The workflow computed change in volume per atom, distance to the site's neighbours and maximum gap near the Fermi level for 12 point defects in crystals that contain nitrogen. It used r2SCAN as the method and VASP as the program. The results are collected in the following table.

| crystal | crystal structure | defect | change in volume (%) | mean distance to neighbours (Å) | max. gap near the Fermi level (eV) |
|---|---|---|---|---|---|
| Si2N2O | Cmc2_1 | Ge-doped, cell of 30 atoms | 1.27 | 1.8004 | 5.314 |
| BN | wurtzite | Se-doped, cell of 36 atoms | 6.12 | 1.8760 | 4.558 |
| Al5BN6 | R3 | Ge-doped, cell of 48 atoms | 3.38 | 2.0356 | 2.922 |
| Si3Ge3N8 | Imm2 | O-doped, cell of 28 atoms | 1.18 | 2.0214 | 2.702 |
| TaNO | P2_1/c | F-doped, cell of 24 atoms | 0.58 | 2.1871 | 2.237 |
| Al6GaN7 | R3m | 16.7% Si | -1.21 | 1.8348 | 2.095 |
| Ga3AlN4 | P-43m | Pb-doped, cell of 32 atoms | 4.22 | 2.2521 | 1.416 |
| Sc5InN6 | P2/m | Sn-doped, cell of 24 atoms | 0.32 | 2.2423 | 1.316 |
| B6P5N | Cm | Ge-doped, cell of 48 atoms | 2.44 | 2.0183 | 1.246 |
| CuPN2 | I-42d | Ge-doped, cell of 32 atoms | 6.03 | 2.1643 | 0.926 |
| Sc3GaN4 | R-3m | S-doped, cell of 32 atoms | 3.38 | 2.3909 | 0.841 |
| Sc3InN4 | I4/mmm | 25% C | 2.67 | 2.3078 | 0.389 |

The distance to the site's neighbours is largest for S-doped Sc3GaN4 (2.3909 Å) and smallest for Ge-doped Si2N2O (1.8004 Å). Sorting by maximum gap near the Fermi level gives a rough picture of the distance to the site's neighbours. Crystals with a larger maximum gap near the Fermi level mostly have a smaller distance to the site's neighbours.

F-doped TaNO and Ge-doped B6P5N are an example of an exception. Although the maximum gap near the Fermi level of F-doped TaNO is larger, at 2.237 eV against 1.246 eV, its distance to the site's neighbours is larger, at 2.1871 Å against 2.0183 Å. Averaged over the 3 crystals that contain scandium, the distance to the site's neighbours is 2.3137 Å. Averaged over the others, it is 2.0211 Å.